The density, volume per atom and density of states near the Fermi level shown here were calculated for 7 crystals of three elements with VASP at the r2SCAN level.

```
crystal   structure  density (g/cm³)  volume per atom (Å³)  DOS within 0.2 eV of the Fermi level (states/eV per atom)
WMoN          I-4m2           13.492                 12.05                                                      0.590
ZrW2N3         Immm           12.778                 10.85                                                      0.444
Nb2InC     P6_3/mmc            8.201                 15.83                                                      0.428
HfTiN2         R-3m            9.971                 10.59                                                      0.390
TlCu4Se3     P4/mmm            7.434                 19.42                                                      0.370
TaSiGe         Fdd2           10.093                 15.45                                                      0.240
TiSnS4         Cmmm            3.807                 21.43                                                      0.077
```

The highest density of states near the Fermi level belongs to WMoN with 0.590 states/eV per atom, the lowest density of states near the Fermi level to TiSnS4 with 0.077 states/eV per atom. A higher density tends to come with a higher density of states near the Fermi level. Compare TaSiGe and Nb2InC. With 10.093 g/cm³, the density of TaSiGe is higher than the 8.201 g/cm³ of Nb2InC, yet its density of states near the Fermi level, 0.240 states/eV per atom, is lower than 0.428 states/eV per atom.